**Reading a table of crystals that contain gallium: band gap and volume per atom**

The band gap and volume per atom of 8 crystals that contain gallium appear in the table that follows. They come from calculations with HSE06, carried out in VASP 6.6.1. The mean atomic mass column is obtained from the formula alone, not from the computed results.

```
crystal,band gap (eV),volume per atom (Å³),mean atomic mass (u)
GaIn3S6 (P1),2.34,26.07,60.65
GaAuHg2Te4 (I-4),0.00,32.68,147.28
LaYGa2O6 (R32),5.67,11.39,46.33
GaSiO3 (P-31m),5.42,11.45,29.16
Ga2CdSnAs4 (I-42m),0.57,25.51,83.78
Ga2TeSe (Ima2),0.51,26.02,86.50
GaRu (CsCl type),0.00,13.43,85.40
Al3GaTe2S4 (Cm),2.91,25.78,53.41
```

Crystals with a higher mean atomic mass tend, on the whole, to have a smaller band gap. This does not hold for every pair. Although the mean atomic mass of LaYGa2O6 (46.33 u) is higher than that of GaSiO3 (29.16 u), the band gap of LaYGa2O6 is larger: 5.67 eV against 5.42 eV.